### Calculated values for crystals with the cubic Laves structure, lattice parameter a, minimum optical phonon frequency and density of states near the Fermi level

This memo covers 7 crystals with the cubic Laves structure. Their lattice parameter a, minimum optical phonon frequency and density of states near the Fermi level come from PBE calculations run in VASP and are given in the table that follows.

```
crystal,a (Å),min. optical phonon at Γ (cm⁻¹),DOS within 0.2 eV of the Fermi level (states/eV per atom)
Ga2Pb,8.2657,42.39,0.444
Li2Mg,7.8091,82.29,0.536
HfAl2,7.4688,113.08,0.316
LaNi2,7.3741,96.30,0.601
TaV2,7.1340,148.69,1.349
HfNi2,6.9224,82.15,0.640
ScNi2,6.9161,106.09,0.763
```

The table shows an inverse tendency between lattice parameter a and density of states near the Fermi level. A larger lattice parameter a mostly comes with a lower density of states near the Fermi level. When Ga2Pb and HfAl2 are compared, the tendency is reversed: Ga2Pb has the larger lattice parameter a, 8.2657 Å against 7.4688 Å, yet its density of states near the Fermi level is higher, 0.444 states/eV per atom against 0.316 states/eV per atom. Splitting the table by whether the crystals contain nickel gives a mean lattice parameter a of 7.0709 Å for those 3 crystals and 7.6694 Å for the rest. The lattice parameter a spans a range from 6.9161 Å for ScNi2 up to 8.2657 Å for Ga2Pb.